**Table of mean nearest-neighbour distance and elastic constant C12 for crystals that contain silicon**

This table covers mean nearest-neighbour distance and elastic constant C12 for 8 crystals that contain silicon. The numbers come from calculations. They were run in UPET with PET-MAD-S 1.6+D3(BJ).

| crystal | structure | mean nearest-neighbour distance (Å) | C12 (GPa) |
|---|---|---|---|
| Cu2HgSiS4 | I-42m | 2.2291 | 72.18 |
| SiC | zinc blende | 1.8804 | 131.65 |
| Si3Ge3N8 | R-3m | 1.8706 | 129.60 |
| SnSiO4 | P-42_1m | 1.8237 | 182.70 |
| ZrSiO4 | F-43m | 1.6704 | 98.80 |
| HfSiO4 | F-43m | 1.6665 | 100.90 |
| SnSiO4 | F-43m | 1.6540 | 115.31 |
| SiBPN4 | R3 | 1.4930 | 115.13 |

There is no clear trend between the mean nearest-neighbour distance and the elastic constant C12. High and low values are mixed. Among these crystals, SnSiO4 (P-42_1m) has the highest elastic constant C12. Cu2HgSiS4 has the lowest one.